# Calculated work function and density of states near the Fermi level for films that contain molybdenum

The table below lists the work function and density of states near the Fermi level of 11 films that contain molybdenum, all calculated with PBE in CP2K. The geometries came from an earlier relaxation with PBEsol.

| crystal | crystal structure | film | work function (eV) | DOS within 0.2 eV of the Fermi level (states/eV per atom) |
|---|---|---|---|---|
| Ir3Mo(111) | Cu3Au type | 8.9 Å | 5.4 | 0.70 |
| NbMoB4(11-20) | P6/mmm | 7.7 Å | 5.1 | 0.42 |
| MoN(10-10) | NiAs type | 5.0 Å | 4.9 | 0.56 |
| MoP2(010) | Cmc2_1 | 22.3 Å | 4.9 | 0.21 |
| TaNb3Mo2(11-20) | P-3m1 | 6.8 Å | 4.7 | 1.01 |
| Ta2NbMo3(010) | – | 14 Å, Nb at the surface | 4.6 | 0.75 |
| NbMo5(010) | Cmmm | 4.5 Å | 4.5 | 1.03 |
| RhMo(11-20) | WC type | 6.9 Å | 4.3 | 1.23 |
| W3Mo2(110) | C2/m | 8.4 Å | 4.2 | 0.74 |
| In2WMoAs2(100) | C2/m | 4.7 Å | 4.0 | 1.08 |
| W2Mo5(0001) | R-3m | 6.3 Å | 4.0 | 0.97 |

- RhMo(11-20) gave the highest density of states near the Fermi level of all the crystals listed (1.23 states/eV per atom), and MoP2(010) gave the lowest density of states near the Fermi level (0.21 states/eV per atom).
- A higher density of states near the Fermi level tended to go with a smaller work function in this set.
- TaNb3Mo2(11-20) did not follow this tendency. Its density of states near the Fermi level was higher than that of W3Mo2(110) (1.01 states/eV per atom against 0.74 states/eV per atom), yet its work function was larger, at 4.7 eV against 4.2 eV.
- Likewise, MoP2(010) had a work function of 4.9 eV while Ir3Mo(111) had one of 5.4 eV, which was larger, even though Ir3Mo(111) had the higher density of states near the Fermi level (0.70 states/eV per atom against 0.21 states/eV per atom).